For 11 crystals of two elements we have calculated the volume per atom and density with PBE+D4, and the runs were done in VASP 6.6.1. The results are tabulated below. The mean atomic mass is not a calculated result. It follows directly from the formula.

```
crystal,structure,mean atomic mass (u),volume per atom (Å³),density (g/cm³)
PtS2,CdI2 type,86.4,17.4,8.24
MoSe2,P6_3/mmc,84.6,19.9,7.05
Y2Mo,P6/mmm,91.3,22.7,6.67
NiSi2,fluorite,38.3,13.0,4.91
TiC,WC type,29.9,10.6,4.69
TiO2,P4_2/mnm,26.6,10.5,4.22
TiSi2,Fddd,34.7,13.7,4.19
LiY3,Fm-3m,68.4,28.7,3.96
CaSe,rock salt,59.5,25.7,3.85
CO2,I-42d,14.7,7.7,3.15
NaCl,rock salt,29.2,22.3,2.17
```

Where the mean atomic mass is higher, the volume per atom is mostly larger as well, though not in every case. Compare PtS2 and CaSe. Although PtS2 has the higher mean atomic mass (86.4 u, with 59.5 u for CaSe), its volume per atom is smaller, at 17.4 Å³ against 25.7 Å³. A further case: NiSi2 has a higher mean atomic mass than NaCl (38.3 u as opposed to 29.2 u), and yet the volume per atom of NiSi2, 13.0 Å³, is smaller than that of NaCl, 22.3 Å³. Volume per atom runs from 7.7 Å³ for CO2 up to 28.7 Å³ for LiY3.